This table contains 11 crystals that contain tantalum. Their minimum optical phonon frequency and elastic constant C44 were computed with PET-OMat-S in UPET 0.3.1.

| crystal | structure | min. optical phonon at Γ (cm⁻¹) | C44 (GPa) |
|---|---|---|---|
| TaVP2 | P4/mmm | −128.62 | 31.39 |
| Ta3Ni4 | R-3 | −41.89 | 55.60 |
| Li2TaZnO4 | P-6m2 | 49.40 | 65.12 |
| TaNbW2Mo4 | R-3m | 126.38 | 115.27 |
| Ta2AlC | R3m | 129.46 | 127.41 |
| Hf5TaSi2C4 | P-3m1 | 46.82 | 131.56 |
| TaVCN | P4/mmm | 81.74 | 133.80 |
| TaNbCN | R-3m | 71.37 | 134.17 |
| Ta2VN3 | P-6 | 150.96 | 149.86 |
| TaNb4C5 | R-3m | 83.02 | 192.78 |
| TaMoN2 | P-3m1 | 147.03 | 269.01 |

Among the crystals listed, Ta2VN3 has the highest minimum optical phonon frequency, at 150.96 cm⁻¹, and TaVP2 the lowest, at −128.62 cm⁻¹. A higher minimum optical phonon frequency is in general accompanied by a higher elastic constant C44. The tendency is not followed by TaNbW2Mo4 and TaNbCN. Although the minimum optical phonon frequency of TaNbW2Mo4 is higher (126.38 cm⁻¹ against 71.37 cm⁻¹), its elastic constant C44 is lower than that of TaNbCN (115.27 GPa against 134.17 GPa). Averaged over the 4 crystals that contain nitrogen, the minimum optical phonon frequency is 112.78 cm⁻¹, compared with 37.80 cm⁻¹ for the rest of the table.

A negative entry in the table of phonon frequencies is to be read as an imaginary frequency. Such a frequency indicates that the structure, in this form, is not stable.